Band gaps of crystals of space group P-4m2 that contain tellurium

The band gaps given here for 8 crystals of space group P-4m2 that contain tellurium are results of LAK calculations carried out with VASP. Structures relaxed beforehand with PBEsol were used. Values of the mean atomic mass derive from the formula rather than from the calculations.

```
crystal    mean atomic mass (u)  band gap (eV)
ZrSnTe4                  120.06           0.00
HfSnTe4                  134.60           0.00
ZnPbTe2                  131.94           0.44
ZnCdTe2                  108.25           1.67
Zn2TeS                    72.60           1.76
Zn2TeSe                   84.33           1.88
Zn4TeSeS2                 66.53           1.97
MgZnTe2                   86.22           2.39
```

A tendency is seen for the band gap to be smaller in crystals whose mean atomic mass is higher. This does not hold for MgZnTe2 and Zn2TeS. The mean atomic mass of MgZnTe2 is higher, 86.22 u against 72.60 u, while its band gap is larger, 2.39 eV against 1.76 eV.